Crystals of space group I-4m2 that contain silicon, computed band gaps

Calculated band gaps for 8 crystals of space group I-4m2 that contain silicon follow. Method: PW91, program: GPAW. All structures were relaxed with PBE before these calculations. The mass column is derived from the formula alone.

```
crystal    band gap (eV)  mean atomic mass (u)
Zr2TiSiO8            3.5                  32.2
Si2Ge3Pb             0.0                  80.2
VFeNiSi              0.0                  48.4
HfTiCoSi2            0.0                  68.3
Si4SnC5              1.2                  29.1
Si4GeC5              1.4                  24.5
ZrTiCoSi2            0.0                  50.8
WSiO4                0.8                  46.0
```

Band gap and mean atomic mass tend to move in opposite directions: where band gap is larger, mean atomic mass is usually lower. The tendency does not hold for Zr2TiSiO8 and Si4SnC5. Despite a larger band gap (3.5 eV against 1.2 eV), Zr2TiSiO8 has a higher mean atomic mass, 32.2 u against 29.1 u.

Calculations like these say nothing about synthesis. Some of the crystals listed exist only on paper.